Using GPAW with PBEsol, we computed the work function, surface energy and mean nearest-neighbour distance of 15 films that contain silver. The table gives the values.

| crystal | crystal structure | film | work function (eV) | surface energy (J/m²) | mean nearest-neighbour distance (Å) |
|---|---|---|---|---|---|
| Li3Ag(110) | Fm-3m | 4.5 Å | 3.1 | 0.612 | 2.7296 |
| Li2CdAg(100) | F-43m | 9.2 Å | 3.8 | 0.838 | 2.7430 |
| Li2AlAg(110) | F-43m | 11.0 Å | 3.9 | 0.976 | 2.6304 |
| Al5Ag(100) | C2/m | 21.0 Å | 4.1 | 0.969 | 2.8167 |
| AlAg(11-20) | WC type | 8.8 Å | 4.2 | 1.087 | 2.6760 |
| AlCuAg(11-20) | P3m1 | 5.6 Å | 4.2 | 1.241 | 2.4985 |
| InCuAgSn(100) | Pmn2_1 | 6.2 Å | 4.2 | 0.789 | 2.6137 |
| InCuAg2(100) | I-4m2 | 6.1 Å | 4.3 | 1.078 | 2.7621 |
| Ag3Pd(11-20) | P-6m2 | 7.1 Å | 4.4 | 1.350 | 2.7271 |
| Al3CuAg(11-20) | P3m1 | 4.2 Å | 4.4 | 0.989 | 2.5512 |
| CuAg(001) | P2_1/m | 12.0 Å | 4.5 | 1.320 | 2.5466 |
| CuAg2Sn(100) | Pmn2_1 | 9.2 Å | 4.5 | 0.812 | 2.7718 |
| CoAg(110) | P4/nmm | 5.8 Å | 4.7 | 1.618 | 2.4775 |
| AgAu2Sn(001) | Cmcm | 9.8 Å | 4.7 | 0.657 | 2.8890 |
| Cu3Ag(111) | Cu3Au type | 6.4 Å | 4.9 | 1.420 | 2.5720 |

In most cases, the crystals with the higher surface energy showed the smaller mean nearest-neighbour distance. Comparing InCuAg2(100) with InCuAgSn(100) gave an exception. InCuAg2(100) had a higher surface energy, 1.078 J/m² against 0.789 J/m², and still a mean nearest-neighbour distance that was larger, 2.7621 Å against 2.6137 Å. Ag3Pd(11-20) and Al3CuAg(11-20) also went against the trend: Ag3Pd(11-20) had the higher surface energy (1.350 J/m² against 0.989 J/m²), yet its mean nearest-neighbour distance was larger than that of Al3CuAg(11-20) (2.7271 Å against 2.5512 Å). For the 3 crystals that contain tin, the mean surface energy came to 0.753 J/m², compared with 1.125 J/m² for the others. The surface energy was highest for CoAg(110) (1.618 J/m²) and lowest for Li3Ag(110) (0.612 J/m²).